# Computed band gap and effective hole mass for crystals of four elements

What follows are the calculated band gap and effective hole mass of 9 crystals of four elements. The method was PBE, and the program was CP2K 2026.2. The crystal structures were relaxed beforehand with PBEsol.

| crystal | band gap (eV) | hole mass (mₑ) |
|---|---|---|
| Al3GaAsP3 (Cm) | 1.5 | 0.28 |
| Al2In2S5O (C2) | 0.8 | 0.51 |
| ScAl2GaN4 (R-3m) | 1.3 | 0.69 |
| TiZnCu2S4 (Pmn2_1) | 0.9 | 0.90 |
| HfSnPb3O7 (I4mm) | 2.0 | 1.04 |
| HfCdAs2O8 (I-4m2) | 2.9 | 1.06 |
| Sr2ZrHfO6 (Fm-3m) | 3.6 | 1.24 |
| CsLiTa2O6 (Pmm2) | 2.8 | 1.44 |
| LuY5Ta2O14 (C2/m) | 3.5 | 2.24 |

There is a clear tendency here. The band gap is usually larger when the effective hole mass is larger. TiZnCu2S4 and Al3GaAsP3 go against this tendency. TiZnCu2S4 has the larger effective hole mass, 0.90 mₑ against 0.28 mₑ. Yet its band gap is smaller, 0.9 eV against 1.5 eV. At the top of the band gap scale sits Sr2ZrHfO6, with 3.6 eV. At the bottom sits Al2In2S5O, with 0.8 eV.